Listed are 8 sheets that contain antimony with their minimum direct gap, ionisation energy and electron affinity, all computed at the HSE06+D3(BJ) level in VASP 6.6.1. All calculations use structures relaxed earlier with PBE+D3(BJ).

| crystal | form | minimum direct gap (eV) | ionisation energy (eV) | electron affinity (eV) |
|---|---|---|---|---|
| Sb4Se3S3 | 2 layers | 1.7 | 5.476 | 4.0 |
| BiSbBr6 | 2 layers | 3.2 | 7.248 | 4.1 |
| Sb2Se3 | 2 layers | 1.4 | 5.328 | 4.1 |
| Bi3SbTe6 | single layer | 1.6 | 5.580 | 4.2 |
| BiSb3Te6 | 2 layers | 0.7 | 4.906 | 4.2 |
| Sb2Te2Se | 2 layers | 0.7 | 4.915 | 4.3 |
| Sb2Te3 | 3 layers | 0.4 | 4.757 | 4.3 |
| BiSbS3 | 2 layers | 1.1 | 6.066 | 5.0 |

The highest ionisation energy belongs to BiSbBr6 (7.248 eV), the lowest ionisation energy to Sb2Te3 (4.757 eV). A larger minimum direct gap tends to go with a higher ionisation energy. The tendency fails for Sb4Se3S3 compared with BiSbS3: minimum direct gap 1.7 eV against 1.1 eV, yet ionisation energy 5.476 eV against 6.066 eV, so its ionisation energy is lower despite its larger minimum direct gap.